## Calculated Young's modulus, maximum zone-centre phonon frequency without LO shift and Debye temperature of crystals of space group R-3m

The following table covers 9 crystals of space group R-3m. The Young's modulus, maximum zone-centre phonon frequency without LO shift and Debye temperature given there were calculated in VASP with PBE.

```
crystal   Young's modulus (GPa)  max. phonon at Γ, no LO shift (cm⁻¹)  elastic Debye temperature (K)
SnPbTe2                   63.81                                104.67                         194.74
BaPbF4                    60.15                                283.66                         240.77
MgZn4O5                  178.00                                567.95                         516.54
TiAlC2                   245.89                                674.57                         739.39
LiInO2                   105.71                                472.05                         396.28
Sc3In2N5                 272.69                                604.48                         615.64
ScTlTe2                   49.99                                220.80                         182.27
Ti3PtS8                   63.99                                354.16                         302.93
HfGeN2                   245.08                                555.35                         465.98
```

There is a general tendency for the Debye temperature to be higher where the maximum zone-centre phonon frequency without LO shift is higher. This does not hold for ScTlTe2 and SnPbTe2. The maximum zone-centre phonon frequency without LO shift of ScTlTe2 is higher, at 220.80 cm⁻¹ against 104.67 cm⁻¹, but its Debye temperature is lower, at 182.27 K against 194.74 K. At 739.39 K, the Debye temperature of TiAlC2 is the highest in the table. That of ScTlTe2, at 182.27 K, is the lowest.